## Lattice parameter a, formation energy and band gap in crystals of space group R-3m that contain sulfur

The table holds calculated lattice parameter a, formation energy and band gap. It covers 7 crystals of space group R-3m that contain sulfur. The calculations used WC in GPAW.

```
crystal  a (Å)  formation energy (eV/atom)  band gap (eV)
KLuS2    3.911                      -1.904          2.120
Mg2SeS   3.763                      -1.391          1.974
LuAgS2   3.894                      -1.281          1.858
RbBiS2   4.120                      -0.816          1.277
Cd2SeS   3.895                      -0.506          0.000
Zn2SeS   3.631                      -0.479          0.000
Ni2SeS   3.408                      -0.262          0.000
```

There is a negative tendency. Where the formation energy is higher, the band gap is mostly smaller. Crystals that contain selenium: 4 entries, mean band gap 0.493 eV. All others: mean band gap 1.752 eV.